Density, formation energy and mean nearest-neighbour distance of crystals that contain sulfur

Below are density, formation energy and mean nearest-neighbour distance for 12 crystals that contain sulfur. These are calculated values, obtained with r2SCAN+D3(BJ) in GPAW. The atomic mass column is taken from the formula. It was not calculated.

```
crystal    structure  density (g/cm³)  formation energy (eV/atom)  mean nearest-neighbour distance (Å)  mean atomic mass (u)
SiGeS4        I4_1/a              3.0                      -0.616                                 2.16                  38.2
VS2        CdI2 type              3.8                      -1.075                                 2.34                  38.4
SnS2           I-42d              3.7                      -0.505                                 2.40                  60.9
TiW3SeS7        P3m1              6.8                      -1.055                                 2.42                  75.2
MoSeS          P-3m1              6.0                      -0.907                                 2.44                  69.0
NbWSe2S2          Pm              6.9                      -0.974                                 2.46                  83.1
HfWSeS3         P3m1              7.2                      -1.180                                 2.50                  89.6
Nb2W2Se7S         Pm              7.5                      -0.833                                 2.53                  94.9
In2S3           R-3m              4.9                      -0.819                                 2.57                  65.2
ZrSnSe2S2         Pm              4.9                      -1.065                                 2.59                  72.0
HfSeS          P-3m1              6.8                      -1.728                                 2.59                  96.5
Sc2Te2S           Cm              4.7                      -1.509                                 2.70                  75.4
```

A higher mean atomic mass tends to go with a larger mean nearest-neighbour distance. This is a tendency, not a strict rule. An exception: HfWSeS3 has a higher mean atomic mass than ZrSnSe2S2 (89.6 u against 72.0 u), yet its mean nearest-neighbour distance of 2.50 Å is smaller than the 2.59 Å of ZrSnSe2S2. TiW3SeS7 and In2S3 also break the trend. The mean atomic mass is higher for TiW3SeS7: 75.2 u against 65.2 u. The mean nearest-neighbour distance of TiW3SeS7 is nevertheless smaller than that of In2S3, at 2.42 Å against 2.57 Å.